**Calculated volume per atom and Poisson's ratio of crystals that contain tantalum**

Below are calculated values of volume per atom and Poisson's ratio for 13 crystals that contain tantalum. The calculations used PET-OMat-S in UPET.

| crystal | structure | volume per atom (Å³) | Poisson's ratio |
|---|---|---|---|
| Rb2TaCl6 | Fm-3m | 30.441 | 0.300 |
| Ta2Cu | P4/mmm | 18.052 | 0.395 |
| Zr2TaCo2Si3 | Cmc2_1 | 14.960 | 0.254 |
| Na2Ta3MnO8 | R3m | 12.999 | 0.367 |
| TiTaNbCo9 | P4mm | 11.846 | 0.280 |
| Ta2NiO6 | Cmmm | 11.698 | 0.306 |
| TaC | WC type | 11.613 | 0.299 |
| TaNbCN | Pmm2 | 11.328 | 0.243 |
| TaNb5N6 | P-62m | 10.900 | 0.272 |
| Ta4CrC5 | R-3m | 10.757 | 0.242 |
| TiTaWC3 | C2/m | 10.630 | 0.255 |
| TaVN2 | P-6 | 10.589 | 0.279 |
| TaVN2 | P-6m2 | 9.836 | 0.217 |

In this table, the Poisson's ratio tends to be higher where the volume per atom is larger. Compare Zr2TaCo2Si3 with TaC. The volume per atom of Zr2TaCo2Si3 is larger, at 14.960 Å³ versus 11.613 Å³. Its Poisson's ratio, at 0.254 versus 0.299, is lower all the same.

TaNbCN too goes against the tendency when set beside TaVN2 (P-6). It has the larger volume per atom of the two, 11.328 Å³ compared with 10.589 Å³ for TaVN2 (P-6). Its Poisson's ratio, 0.243, is lower than the 0.279 found for TaVN2 (P-6). The mean Poisson's ratio is 0.253 for the 4 crystals that contain nitrogen. It is 0.300 for the remaining ones.